**Results for crystals of space group I-4, band gap and density**

Below you'll find band gap and density of 9 crystals of space group I-4, as calculated with PBE+D3(BJ) in CP2K.

```
crystal     band gap (eV)  density (g/cm³)
GaPO4                 4.6              3.1
Li2GePbS4             1.1              3.7
ZnAg2GeS4             0.9              4.7
InCuGeSe4             0.5              5.3
Li2GePbSe4            0.5              4.6
Ag2SnPbSe4            0.5              5.8
CdCu2SiSe4            0.4              5.4
Cu2ZnSnSe4            0.0              5.6
Li2GePbTe4            0.0              4.9
```

Of all entries, Ag2SnPbSe4 shows the highest density, 5.8 g/cm³, and GaPO4 the lowest, 3.1 g/cm³. Crystals with a higher density mostly have a smaller band gap, though not in every case. An exception shows up with Ag2SnPbSe4, whose density of 5.8 g/cm³ is higher than that of Li2GePbTe4 (4.9 g/cm³). Its band gap, 0.5 eV, is nonetheless larger than the 0.0 eV of Li2GePbTe4. In the series Li2GePbS4 3.7 g/cm³, Li2GePbSe4 4.6 g/cm³, Li2GePbTe4 4.9 g/cm³, each step down the group increases the density. For the 5 entries that contain selenium, the mean density comes to 5.3 g/cm³. The remaining crystals average 4.1 g/cm³.